### Electron affinity, ionisation energy and minimum direct gap computed for films with (100) faces

For 11 films with (100) faces, the table reports electron affinity, ionisation energy and minimum direct gap as obtained from calculations with PBE+D4. These calculations were carried out in CP2K. The atomic positions and cell shapes had been optimised with PBE in advance.

| crystal | crystal structure | film | electron affinity (eV) | ionisation energy (eV) | minimum direct gap (eV) |
|---|---|---|---|---|---|
| Zn5Se3S2(100) | I-4m2 | 8.0 Å | 3.656 | 5.69 | 2.037 |
| Ga2InAsP2(100) | Imm2 | 4.0 Å | 3.682 | 5.49 | 1.883 |
| AlGa4P5(100) | Imm2 | 3.9 Å | 3.816 | 5.87 | 2.052 |
| Al3AsN2(100) | – | 10 Å, As at the surface | 3.868 | 5.19 | 1.381 |
| LuInO3(100) | C2/m | 5.8 Å | 3.900 | 5.97 | 2.233 |
| In2SbAs(100) | Pmn2_1 | 9.1 Å | 3.912 | 4.66 | 0.753 |
| Al9As2PN6(100) | – | 10 Å, P at the surface | 3.969 | 5.27 | 1.330 |
| BiSb2I2Br(100) | P2_1 | 8.7 Å | 4.177 | 5.35 | 1.190 |
| NaAuO2(100) | C2/m | 11.9 Å | 4.699 | 5.56 | 1.286 |
| Ga5As2P3(100) | I-4m2 | 5.9 Å | 4.878 | 5.24 | 0.841 |
| Ga2O3(100) | C2/m | 18.2 Å | 5.163 | 7.12 | 1.973 |

Where the ionisation energy is higher, the minimum direct gap is usually larger as well. A counterexample is found in BiSb2I2Br(100) and Al3AsN2(100). With 5.35 eV against 5.19 eV, BiSb2I2Br(100) has the higher ionisation energy. With 1.190 eV against 1.381 eV, its minimum direct gap is still smaller than that of Al3AsN2(100). The mean minimum direct gap is 1.238 eV over the 5 crystals that contain arsenic. Over all other crystals it is 1.795 eV. Of the crystals listed, LuInO3(100) has the largest minimum direct gap, at 2.233 eV. The smallest minimum direct gap belongs to In2SbAs(100), at 0.753 eV.